The volume per atom and effective electron mass given here for 17 crystals that contain scandium were obtained by calculation, using PBEsol as implemented in Quantum ESPRESSO.

| crystal | volume per atom (Å³) | electron mass (mₑ) |
|---|---|---|
| ScGaO3 (Pnma) | 10.0 | 0.57 |
| Sc2GaIn3N6 (Cm) | 11.6 | 0.18 |
| YSc2InN4 (P4/mmm) | 12.4 | 0.10 |
| Sc3GaN4 (C2/m) | 10.8 | 0.32 |
| YScInN3 (C2/m) | 12.7 | 0.40 |
| LaYSc2O6 (P4/mmm) | 12.8 | 0.58 |
| ScAgPt3O8 (R3m) | 12.4 | 1.34 |
| Y6ScInN8 (P2/m) | 13.7 | 0.21 |
| YScGa2O6 (P2_1/c) | 11.6 | 0.38 |
| Sc3InN4 (R-3m) | 11.5 | 0.42 |
| YScB4N6 (Cm) | 8.1 | 1.34 |
| ScInO3 (P3m1) | 11.7 | 0.35 |
| Ba3Sc2O5F2 (I4/mmm) | 15.7 | 0.73 |
| ScAl2GaN4 (P-42m) | 11.6 | 0.31 |
| ScAsO4 (Cmmm) | 10.7 | 0.32 |
| CsNa2ScF6 (I4/m) | 18.3 | 0.58 |
| ScZn2GaIn2O8 (Pm) | 12.1 | 0.24 |

CsNa2ScF6 has the largest volume per atom in this set, 18.3 Å³, while YScB4N6 has the smallest, 8.1 Å³. Knowing the volume per atom of a crystal in this set does not tell you much about its effective electron mass. These results do not tell whether every crystal listed can actually be made. Some are known only from calculations.